Results: mean nearest-neighbour distance, formation energy and density for crystals of space group Pbca

I ran LDA calculations in CP2K for 6 crystals of space group Pbca and collected their mean nearest-neighbour distance, formation energy and density in the table below. The mean atomic mass needs no calculation beyond the formula itself.

```
crystal  mean nearest-neighbour distance (Å)  mean atomic mass (u)  formation energy (eV/atom)  density (g/cm³)
TiO2                                   1.863                 26.62                       -3.40              4.3
AgF2                                   2.087                 48.62                       -1.21              6.2
ZnSb                                   2.606                 93.57                        0.00              6.7
CdAs                                   2.526                 93.67                       -0.04              6.8
ZnBi                                   2.643                137.18                        0.14              8.9
ZnSn                                   2.597                 92.04                        0.18              6.9
```

ZnBi has the largest mean nearest-neighbour distance in the table, 2.643 Å, and TiO2 has the smallest mean nearest-neighbour distance, 1.863 Å. On the whole, the mean atomic mass is higher where the mean nearest-neighbour distance is larger. One pair that does not fit is ZnSb (mean nearest-neighbour distance 2.606 Å, mean atomic mass 93.57 u) and CdAs (mean nearest-neighbour distance 2.526 Å, mean atomic mass 93.67 u). The mean nearest-neighbour distance of ZnSb is larger, and still its mean atomic mass is lower.